# Results for Young's modulus and maximum zone-centre phonon frequency without LO shift of crystals that contain nitrogen

For 6 crystals that contain nitrogen, the Young's modulus and maximum zone-centre phonon frequency without LO shift were calculated with PET-OMAD-S using UPET, and the values are given below.

```
crystal,Young's modulus (GPa),"max. phonon at Γ, no LO shift (cm⁻¹)"
HfN (NiAs type),380,633.99
Ti7MoN8 (P2/m),380,624.14
Hf4CN2 (Cmme),312,631.29
ZrN (NiAs type),291,629.85
Ga2In3AsN6 (P3m1),123,670.47
AlCu2IN2 (I-4m2),113,543.45
```

For Ga2In3AsN6 a maximum zone-centre phonon frequency without LO shift of 670.47 cm⁻¹ was obtained, the highest in the set, and for AlCu2IN2 one of 543.45 cm⁻¹, the lowest. Across these crystals, the maximum zone-centre phonon frequency without LO shift gives no clear indication of the Young's modulus.